# Results for crystals that contain oxygen: minimum direct gaps

This table contains minimum direct gaps of 14 crystals that contain oxygen. The values come from SCAN calculations run in GPAW. The crystal structures were relaxed with PBE beforehand. The column for mean atomic mass is computed from the formula alone.

```
crystal  structure  mean atomic mass (u)  minimum direct gap (eV)
Si2GeO6         C2                  25.0                      5.4
TiC2O6        C222                  18.7                      3.1
LaTaO4        Cmmm                  64.0                      3.1
YTaO4         Cmmm                  55.6                      3.1
ScTaO4        Cmmm                  48.3                      3.0
ZnGa2O4     spinel                  38.4                      2.9
YAuO2     P6_3/mmc                  79.5                      2.9
HfTiO4       P-4m2                  48.4                      2.9
Cs6Cl4O       R-3c                  86.8                      2.3
YFeO3          R3c                  38.5                      2.2
Cs6I4O        R-3c                 120.1                      2.2
MgZnO2      Pmn2_1                  30.4                      2.1
TiGeO4        Cmmm                  30.7                      1.6
CrFeO3         R3c                  31.2                      1.4
```

Within this set, mean atomic mass does not follow minimum direct gap in any clear way. The minimum direct gap ranges from 1.4 eV for CrFeO3 to 5.4 eV for Si2GeO6.